# Minimum direct gap, effective electron mass and mean nearest-neighbour distance of crystals that contain zinc

I ran LDA calculations in CP2K for 11 crystals that contain zinc and collected their minimum direct gap, effective electron mass and mean nearest-neighbour distance in the table below. The column with the mean atomic mass comes from the formula alone.

| crystal | structure | minimum direct gap (eV) | electron mass (mₑ) | mean atomic mass (u) | mean nearest-neighbour distance (Å) |
|---|---|---|---|---|---|
| ZnCd2Te2Se | Imm2 | 0.5 | 0.056 | 104.1 | 2.629 |
| Zn5Ge3O8 | Cm | 0.6 | 0.174 | 42.0 | 1.946 |
| MgZnHgS3 | P3m1 | 0.7 | 0.106 | 64.4 | 2.380 |
| Zn3HgSeS3 | P3m1 | 0.7 | 0.097 | 71.5 | 2.342 |
| ZnSn5O6 | P4mm | 1.0 | 0.352 | 62.9 | 2.149 |
| Mg5ZnSe6 | C2/m | 1.1 | 0.274 | 55.1 | 2.686 |
| Zn3Cd3SeS5 | Cm | 1.1 | 0.117 | 64.4 | 2.363 |
| ZnPbTeSe | R3m | 1.2 | 0.398 | 119.8 | 2.597 |
| MgZn2Se3 | P3m1 | 1.4 | 0.106 | 65.3 | 2.442 |
| ZnGeO2 | P4mm | 1.8 | 0.779 | 42.5 | 1.989 |
| V2ZnO6 | C2/m | 2.1 | 2.277 | 29.3 | 1.736 |

In general, a higher mean atomic mass goes with a larger mean nearest-neighbour distance in this set, with some exceptions. An example against the trend: Zn3HgSeS3 has a higher mean atomic mass than Mg5ZnSe6, 71.5 u compared with 55.1 u, and still a smaller mean nearest-neighbour distance, 2.342 Å compared with 2.686 Å. Mg5ZnSe6 has the largest mean nearest-neighbour distance in the table, at 2.686 Å, and V2ZnO6 the smallest mean nearest-neighbour distance, at 1.736 Å.